Fermi velocity, elastic constant C13 and bulk modulus in crystals that contain aluminium, computed values

Here you find calculated Fermi velocity, elastic constant C13 and bulk modulus for 10 crystals that contain aluminium. The method is PBEsol, and the program is the unnamed code. The mean atomic mass does not come from the calculations. You can get it from the formula alone.

```
crystal   structure  mean atomic mass (u)  mean Fermi velocity (×10⁵ m/s)  C13 (GPa)  bulk modulus (GPa)
TiAl         P4/mmm                    37                            3.70         91              120.49
NbAlMo2      P4/mmm                    78                            3.61        147              203.63
AlCuIrRu       P4mm                    96                            2.75        212              232.83
TiAl2Ir       I-4m2                    74                            4.40        142              175.41
TiAlCoCu       P4mm                    49                            2.97        137              160.90
Hf2AlN         R-3m                    99                            5.17        100              157.73
Ti2AlCu        P4mm                    47                            2.40        115              127.95
TiAlAg         I4mm                    61                            3.79         97              122.48
MnAl         P4/mmm                    41                            4.67        118              147.11
AlCuRh2      P4/mmm                    74                            2.75        181              217.77
```

TiAl has the lowest elastic constant C13 of all entries. AlCuIrRu has the highest elastic constant C13. Compare the elastic constant C13 and bulk modulus columns. Mostly, where the elastic constant C13 is higher, the bulk modulus is higher too.

Not all crystals follow it. Ti2AlCu has a higher elastic constant C13 than Hf2AlN, 115 GPa versus 100 GPa. Its bulk modulus, however, is lower: 127.95 GPa versus 157.73 GPa. Take the 4 crystals that contain copper. On average, their elastic constant C13 is 161 GPa. The other crystals average 116 GPa.